Here are calculated values for 15 crystals of space group P3m1, covering volume per atom, bulk modulus and minimum optical phonon frequency, obtained with SevenNet-l3i5 using SevenNet.

```
crystal	volume per atom (Å³)	bulk modulus (GPa)	min. optical phonon at Γ (cm⁻¹)
Hg3SeS2	28.324	46.53	15.9
ZnHgSe2	27.147	47.22	33.9
MnCd2SeS2	26.071	53.21	30.7
Mn4SeS3	23.410	66.10	38.1
Al5NiPt4	16.890	135.79	53.5
GaB2SbP2	16.408	88.28	93.2
Y2GaN3	16.265	113.16	47.8
CaZnCdO3	15.778	92.79	33.9
MgHgO2	15.268	94.12	65.1
Ga2Cu9Au	13.187	128.68	20.1
Ti3Nb3Si2C4	12.659	192.24	62.0
Zn5CoO6	12.410	129.01	46.7
TiMoN	12.049	275.56	167.4
Nb5MoC3N3	11.008	277.06	65.8
Ti2Nb3VN6	10.181	266.30	72.0
```

The bulk modulus is highest for Nb5MoC3N3, at 277.06 GPa, and lowest for Hg3SeS2, at 46.53 GPa. Crystals with a larger volume per atom tend to have a lower bulk modulus, though the trend is not strict. One pair that goes against the trend is Al5NiPt4 and MgHgO2. The volume per atom is 16.890 Å³ for Al5NiPt4 and 15.268 Å³ for MgHgO2, while the bulk modulus is 135.79 GPa and 94.12 GPa, so the bulk modulus of Al5NiPt4 is higher despite its larger volume per atom.